Below are 8 single layers with their density of states near the Fermi level, work function and maximum atomic spin moment, as calculated using VASP with LDA.

```
crystal   DOS within 0.2 eV of the Fermi level (states/eV per atom)  work function (eV)  max. spin moment of an atom (μB)
TaVPtS6                                                         0.6               5.395                              1.39
TaVPdS6                                                         0.7               5.470                              1.12
VPtSn2S8                                                        0.3               6.055                              0.85
MnS2                                                            0.6               5.841                              2.29
TaVSnS6                                                         0.5               5.690                              0.73
Ce2TeI2                                                         3.1               3.974                              0.89
FeCl2                                                           0.7               5.646                              3.43
CrTe2                                                           0.8               5.132                              2.49
```

At the top of the work function range sits VPtSn2S8 with 6.055 eV. At the bottom is Ce2TeI2 with 3.974 eV. As a general tendency, a higher density of states near the Fermi level goes with a smaller work function in this table. Compare FeCl2 with TaVPtS6. The density of states near the Fermi level of FeCl2 is higher (0.7 states/eV per atom against 0.6 states/eV per atom), yet its work function (5.646 eV) is larger than that of TaVPtS6 (5.395 eV).